Density, mean nearest-neighbour distance and density of states near the Fermi level across crystals that contain molybdenum

The table below lists the density, mean nearest-neighbour distance and density of states near the Fermi level of 13 crystals that contain molybdenum, calculated with PBE in SIESTA.

```
crystal   structure  density (g/cm³)  mean nearest-neighbour distance (Å)  DOS within 0.2 eV of the Fermi level (states/eV per atom)
Ir3Mo         P-6m2            18.88                                 2.72                                                      0.906
IrMo           Pmma            16.00                                 2.73                                                      0.702
IrMo          P-3m1            15.66                                 2.72                                                      0.982
PtRhMo2        P3m1            13.22                                 2.74                                                      1.135
Ni3PtMo4     P4/mmm            11.38                                 2.65                                                      0.931
HfMo2N3       P-3m1            10.58                                 2.19                                                      0.535
Ta3MoSi4         Pm            10.21                                 2.54                                                      0.553
CuMo         P4/mmm             9.56                                 2.59                                                      0.695
AlMo6Si        Pm-3             8.66                                 2.53                                                      0.517
NbMo2CN2      P-6m2             8.55                                 2.20                                                      0.303
MoAs           Pnma             8.48                                 2.56                                                      0.637
Ti2Mo2C3        R3m             6.68                                 2.13                                                      0.565
MoSi2        I4/mmm             6.18                                 2.61                                                      0.086
```

A higher density tends to come with a higher density of states near the Fermi level in this table. Ir3Mo does not fit this tendency. Its density is higher than that of PtRhMo2 (18.88 g/cm³ against 13.22 g/cm³), yet its density of states near the Fermi level is lower (0.906 states/eV per atom against 1.135 states/eV per atom). Of all the crystals listed, Ir3Mo comes out with the highest density (18.88 g/cm³), while MoSi2 has the lowest (6.18 g/cm³). The 3 crystals that contain iridium have a mean density of 16.85 g/cm³, the others one of 9.35 g/cm³.